Point defects in crystals that contain selenium: density of states near the Fermi level and distance to the site's neighbours

The table lists the density of states near the Fermi level and distance to the site's neighbours of 11 point defects in crystals that contain selenium, calculated with PBE in CP2K 2026.2.

| crystal | crystal structure | defect | DOS within 0.4 eV of the Fermi level (states/eV per atom) | mean distance to neighbours (Å) |
|---|---|---|---|---|
| PdSe2 | Pa-3 | Bi-doped, cell of 24 atoms | 0.57 | 2.76 |
| ZrHfSeC | R3m | 14.3% P, −2.4% biaxial strain in the (0001) plane | 0.29 | 2.72 |
| OsSe2 | Pa-3 | Br-doped, cell of 24 atoms | 0.12 | 2.62 |
| TaSe2 | – | 4.17% Cl, sheet | 0.57 | 2.61 |
| NiAsSe | P2_13 | N-doped, cell of 24 atoms | 0.51 | 2.18 |
| HfTaSe4 | – | 6.25% Bi, sheet | 0.37 | 2.99 |
| PtTeSe | P3m1 | In-doped, cell of 27 atoms | 0.27 | 2.86 |
| NbSbSe4 | – | 16.7% Pb, sheet | 0.29 | 3.00 |
| PtSe2 | – | 4.17% P, sheet | 0.12 | 2.36 |
| TiSn2Se6 | – | As-doped, sheet, cell of 27 atoms | 0.31 | 2.73 |
| NbSeS | – | 25% Bi, sheet | 0.43 | 2.83 |

Bi-doped PdSe2 and As-doped TiSn2Se6 have nearly the same distance to the site's neighbours (2.76 Å and 2.73 Å) but clearly different density of states near the Fermi level: 0.57 states/eV per atom against 0.31 states/eV per atom. Distance to the site's neighbours and density of states near the Fermi level show no clear relation in this table.